## Calculated band gaps for crystals that contain rubidium

The table lists the band gaps of 9 crystals that contain rubidium, calculated with HSE06@PBE in GPAW. The crystal structures were relaxed beforehand with PBEsol, a different method from the one used for these values. One column is not a calculated result: the mean atomic mass, which is fixed by the formula.

```
crystal               band gap (eV)  mean atomic mass (u)
RbKNb2O6 (Amm2)               3.463                  40.6
RbYF4 (R-3m)                  9.271                  41.7
Rb2LiInCl6 (P4/mmm)           2.425                  50.5
Rb2SnCl6 (Fm-3m)              3.830                  55.8
Cs2RbKS6 (Cm)                 2.466                  58.3
Rb2LiBiCl6 (P4/mmm)           2.185                  60.0
Rb2PbO2 (P2_12_12_1)          3.466                  82.0
RbTe (Pbam)                   1.620                 106.5
RbAu3Se2 (P-3m1)              1.665                 139.1
```

Looking at the band gap column, the largest value belongs to RbYF4 (9.271 eV) and the smallest to RbTe (1.620 eV). A higher mean atomic mass mostly goes with a smaller band gap in this table. Against this tendency, Rb2PbO2 has a higher mean atomic mass than Rb2LiInCl6 (82.0 u against 50.5 u) and still a larger band gap (3.466 eV against 2.425 eV). Compare Rb2SnCl6 and RbKNb2O6 as well. The mean atomic mass of Rb2SnCl6 (55.8 u) is higher than that of RbKNb2O6 (40.6 u), while the band gap of Rb2SnCl6 is larger, with 3.830 eV against 3.463 eV.